Crystals that contain calcium: band gap, density and mean nearest-neighbour distance

This brief covers 11 crystals that contain calcium. The band gap, density and mean nearest-neighbour distance in the table come from my PBEsol calculations in VASP. The mean atomic mass is not a calculated result. It follows directly from the formula.

```
crystal            band gap (eV)  mean atomic mass (u)  density (g/cm³)  mean nearest-neighbour distance (Å)
NaCaSiHO4 (P2_1)            4.56                 19.52              2.8                                1.632
SrCaC2O6 (R-3)              4.94                 24.77              3.1                                1.522
SrCaGaSbO6 (I-4)            1.90                 41.52              5.8                                2.081
SrCa2S3 (P-3m1)             2.17                 43.99              3.1                                2.859
Ca3Zn4P4 (Immm)             0.00                 45.97              4.2                                2.559
CaSn4O8 (R-3m)              0.16                 49.45              5.0                                2.163
CaMg5Se6 (Cm)               2.55                 52.95              3.2                                2.582
CaZnCdSe3 (P3m1)            0.91                 75.80              4.5                                2.566
CaCu2GeTe4 (Ama2)           0.00                 93.77              5.9                                2.622
CaMnPb (P4/nmm)             0.00                100.74              6.7                                2.951
Ca3Tl2Cd (P-3m1)            0.00                106.90              6.5                                3.273
```

Where the band gap is larger, the density is usually lower. Compare SrCaGaSbO6 with Ca3Zn4P4: SrCaGaSbO6 has the larger band gap (1.90 eV versus 0.00 eV), but a density (5.8 g/cm³) that is higher than that of Ca3Zn4P4 (4.2 g/cm³). Mean band gap: 2.89 eV for the 4 crystals that contain oxygen, 0.80 eV for all others.

These calculations do not show whether every one of these crystals can be made, and some exist only on paper.